VASP calculations with PBEsol gave the outward shift of the neighbours and maximum shift of a host atom of the 6 point defects in crystals that contain indium tabulated below.

<table>
<tr><th>crystal</th><th>crystal structure</th><th>defect</th><th>mean outward shift of neighbours (Å)</th><th>max. shift of a host atom (Å)</th></tr>
<tr><td>AlGa2In2As5</td><td>R3m</td><td>Ga vacancy (site 2 of 2), cell of 29 atoms</td><td>-0.3</td><td>0.846</td></tr>
<tr><td>InAlSb2</td><td>P-4m2</td><td>Sb vacancy, cell of 31 atoms</td><td>-0.2</td><td>0.731</td></tr>
<tr><td>Al5InN6</td><td>P3m1</td><td>N vacancy (site 6 of 6), cell of 47 atoms</td><td>0.0</td><td>0.355</td></tr>
<tr><td>GaInO3</td><td>R32</td><td>In-on-Ga antisite, cell of 40 atoms</td><td>0.1</td><td>0.159</td></tr>
<tr><td>Al3In2As5</td><td>R3m</td><td>As-on-Al antisite (site 3 of 3), cell of 30 atoms</td><td>0.1</td><td>0.160</td></tr>
<tr><td>AlInCdO4</td><td>Cm</td><td>In vacancy, −1.6% biaxial strain in the (11-20) plane, cell of 27 atoms</td><td>0.2</td><td>0.274</td></tr>
</table>

Of these crystals, the Ga vacancy in AlGa2In2As5 has the largest maximum shift of a host atom, at 0.846 Å, and the In-on-Ga antisite in GaInO3 the smallest maximum shift of a host atom, at 0.159 Å. Crystals with a larger maximum shift of a host atom mostly have a smaller outward shift of the neighbours. The In vacancy in AlInCdO4 is an exception: its maximum shift of a host atom is larger than that of the In-on-Ga antisite in GaInO3 (0.274 Å against 0.159 Å), yet its outward shift of the neighbours is larger (0.2 Å against 0.1 Å).